This table collects the calculated net spin moment per atom and density of states near the Fermi level of 8 crystals of three elements. All values come from PBEsol calculations carried out in CP2K 2026.2. Each structure had first been relaxed with r2SCAN.

```
crystal   structure  net moment per atom (μB)  DOS within 0.2 eV of the Fermi level (states/eV per atom)
MnHO2          Cmcm                       1.0                                                      0.345
MnPtSb     P4_2/mmc                       1.5                                                      0.446
TiVO4         I-4m2                       0.2                                                      0.509
VMnO3           R3c                       1.2                                                      0.580
VHO2           Cmcm                       0.5                                                      0.610
K2IrF6        P-3m1                       0.1                                                      0.795
SrRuO3       I4/mcm                       0.0                                                      1.095
Fe3Co2Pt      P-3m1                       2.2                                                      1.103
```

Judged from this table, net spin moment per atom and density of states near the Fermi level are not related in any obvious manner. At 1.103 states/eV per atom, the density of states near the Fermi level of Fe3Co2Pt is the highest in the table. The density of states near the Fermi level of MnHO2, at 0.345 states/eV per atom, is the lowest.